## Crystals of three elements: formation energies

What follows are the calculated formation energies of 13 crystals of three elements. The method was PBEsol, and the program was Quantum ESPRESSO. The calculations did not produce the mean atomic mass. It follows from the formula of each crystal.

```
crystal	structure	formation energy (eV/atom)	mean atomic mass (u)
AlIn4Sb5	R3m	-0.0716	109.51
Zn2PdPt	Pmmm	-0.5794	108.06
W2MoSe9	Cmmm	0.1777	97.86
CoCu2Pt	Pmmm	0.0614	95.28
Cd2SeS	C2	-0.5880	83.96
NbCrSe4	Cmmm	-0.4956	76.80
Nb2BAs	P6_3/mmc	-0.7523	67.89
VW3O8	C2/m	-2.0790	60.87
La4PdO8	Cmmm	-2.7337	60.77
Zr3N2O3	Cmc2_1	-2.6808	43.71
Al3InN4	P3m1	-1.0500	31.47
CaTiO3	I4/mcm	-3.2570	27.19
Al6AsN5	P3m1	-1.1413	25.57
```

The mean atomic mass and the formation energy mostly move together. A higher mean atomic mass usually comes with a higher formation energy. La4PdO8 and Al6AsN5 break the pattern. The mean atomic mass of La4PdO8, 60.77 u, is higher than the 25.57 u of Al6AsN5. Even so, its formation energy is lower: −2.7337 eV/atom against −1.1413 eV/atom.